**Crystals of two elements: volume per atom and minimum direct gap**

VASP calculations with optB88-vdW supplied the volume per atom and minimum direct gap of the 10 crystals of two elements tabulated below. Only the formula is needed for the mean atomic mass, which is therefore not a result of the calculations.

| crystal | structure | volume per atom (Å³) | minimum direct gap (eV) | mean atomic mass (u) |
|---|---|---|---|---|
| Al2O3 | R-3c | 8.7 | 6.1 | 20.4 |
| MoS2 | R3m | 18.2 | 1.7 | 53.4 |
| TiO2 | I4_1/amd | 11.6 | 2.4 | 26.6 |
| ZrSe2 | P4_2/nmc | 24.3 | 0.6 | 83.1 |
| Ta2O5 | I4/mmm | 19.2 | 1.7 | 63.1 |
| SnSe2 | CdI2 type | 26.8 | 0.6 | 92.2 |
| SnS2 | Fd-3m | 23.9 | 1.1 | 60.9 |
| MgTe | P4_2/mnm | 35.4 | 2.4 | 76.0 |
| Se2C | Pa-3 | 29.7 | 2.4 | 56.7 |
| MoS2 | P6_3/mmc | 18.3 | 1.6 | 53.4 |

In most cases, a crystal whose mean atomic mass is higher also has a larger volume per atom. Compared with Se2C, ZrSe2 has a higher mean atomic mass, 83.1 u against 56.7 u. Even so, its volume per atom of 24.3 Å³ is smaller than that of Se2C, 29.7 Å³.